**How crystals of space group I4_1/amd compare: formation energy, volume per atom and lattice parameter c**

We calculated the formation energy, volume per atom and lattice parameter c of 7 crystals of space group I4_1/amd. The method was PET-OMat-S+D3(BJ), and the program was UPET. The results fill the table below.

```json
[
  {"crystal": "Li3GaN2", "formation energy (eV/atom)": -0.4726, "volume per atom (Å³)": 10.9, "c (Å)": 10.37},
  {"crystal": "Li3BN2", "formation energy (eV/atom)": -0.9892, "volume per atom (Å³)": 8.9, "c (Å)": 10.04},
  {"crystal": "Li3InN2", "formation energy (eV/atom)": -0.2695, "volume per atom (Å³)": 11.1, "c (Å)": 10.00},
  {"crystal": "YInN2", "formation energy (eV/atom)": -0.9080, "volume per atom (Å³)": 13.6, "c (Å)": 9.31},
  {"crystal": "YGaN2", "formation energy (eV/atom)": -0.9735, "volume per atom (Å³)": 12.3, "c (Å)": 8.57},
  {"crystal": "YAlN2", "formation energy (eV/atom)": -1.4076, "volume per atom (Å³)": 11.7, "c (Å)": 8.56},
  {"crystal": "LuVS4", "formation energy (eV/atom)": -1.2482, "volume per atom (Å³)": 22.5, "c (Å)": 7.16}
]
```

As a rule, the formation energy goes up with the lattice parameter c. It is a tendency, not a law. Li3BN2 and YInN2 go against the trend. The lattice parameter c is 10.04 Å for Li3BN2 and 9.31 Å for YInN2. But the formation energy is -0.9892 eV/atom for Li3BN2 and -0.9080 eV/atom for YInN2, so it is lower for Li3BN2. The 3 crystals that contain lithium have a mean formation energy of -0.5771 eV/atom. The others average -1.1343 eV/atom.